I calculated the volume per atom and longitudinal speed of sound of 10 crystals that contain silicon with PBEsol, using VASP, and the values are collected below.

| crystal | structure | volume per atom (Å³) | longitudinal speed of sound (km/s) |
|---|---|---|---|
| Si7SnC8 | Pm | 10.979 | 10.5 |
| Zr2SiGeO8 | I-4 | 10.105 | 8.0 |
| TiNiSi4 | R-3m | 14.449 | 7.7 |
| Zr3Si3N8 | R3 | 11.659 | 7.3 |
| HfSi2C3 | Cmc2_1 | 11.734 | 7.1 |
| Zr3HfSi4S4 | I4mm | 16.481 | 6.7 |
| Si5Sn | P3m1 | 22.181 | 6.6 |
| Mg6SiGe2 | Immm | 21.314 | 6.5 |
| WSi | Cmmm | 14.247 | 5.3 |
| KAlSi | half-Heusler | 24.658 | 5.2 |

The volume per atom ranges from 10.105 Å³ for Zr2SiGeO8 to 24.658 Å³ for KAlSi. The longitudinal speed of sound and the volume per atom tend to run against each other: a higher longitudinal speed of sound mostly comes with a smaller volume per atom. An exception to this tendency: TiNiSi4 has a longitudinal speed of sound of 7.7 km/s, above the 7.1 km/s of HfSi2C3, but its volume per atom (14.449 Å³) is larger than that of HfSi2C3 (11.734 Å³). With a longitudinal speed of sound of 5.3 km/s for WSi and 5.2 km/s for KAlSi, the two are close, yet the volume per atom differs clearly: 14.247 Å³ against 24.658 Å³.